For this report, 13 films that contain fluorine were studied. Their band gap and ionisation energy, as calculated with HSE06@PBE in GPAW 26.7.0, are shown in the table. For the relaxation of the crystal structures, r2SCAN was used, a different method from the one behind these values.

<table>
<tr><th>crystal</th><th>crystal structure</th><th>film</th><th>band gap (eV)</th><th>ionisation energy (eV)</th></tr>
<tr><td>Cs3HF2(001)</td><td>Immm</td><td>12.8 Å</td><td>3.3</td><td>3.91</td></tr>
<tr><td>AgHF2(11-20)</td><td>R-3m</td><td>5.5 Å</td><td>4.1</td><td>7.53</td></tr>
<tr><td>KSrCO3F(11-20)</td><td>P-6m2</td><td>13.1 Å</td><td>5.3</td><td>6.86</td></tr>
<tr><td>LaOF(0001)</td><td>R-3m</td><td>13.4 Å</td><td>5.9</td><td>6.72</td></tr>
<tr><td>PbF2(010)</td><td>Pnma</td><td>3.9 Å</td><td>6.0</td><td>7.85</td></tr>
<tr><td>LuOF(0001)</td><td>R-3m</td><td>6.2 Å</td><td>6.1</td><td>7.85</td></tr>
<tr><td>CsKF2(110)</td><td>P4/mmm</td><td>11.4 Å</td><td>6.2</td><td>6.89</td></tr>
<tr><td>RbNaF2(110)</td><td>P4/mmm</td><td>13.2 Å</td><td>6.5</td><td>7.26</td></tr>
<tr><td>CsSbF6(11-20)</td><td>R-3</td><td>11.3 Å</td><td>7.9</td><td>11.31</td></tr>
<tr><td>SrF2(111)</td><td>fluorite</td><td>6.6 Å</td><td>8.3</td><td>9.47</td></tr>
<tr><td>KAsF6(11-20)</td><td>R-3</td><td>3.7 Å</td><td>8.4</td><td>11.23</td></tr>
<tr><td>Cs2SiF6(110)</td><td>Fm-3m</td><td>12.5 Å</td><td>8.5</td><td>9.53</td></tr>
<tr><td>LuF3(11-20)</td><td>P-3m1</td><td>7.7 Å</td><td>9.2</td><td>10.79</td></tr>
</table>

When the crystals are compared, those with a larger band gap usually also show a higher ionisation energy, though there may be exceptions. An exception is Cs2SiF6(110): its band gap is larger than that of CsSbF6(11-20) (8.5 eV against 7.9 eV), yet its ionisation energy is lower (9.53 eV against 11.31 eV). Among these crystals, the band gap is largest for LuF3(11-20) (9.2 eV) and smallest for Cs3HF2(001) (3.3 eV).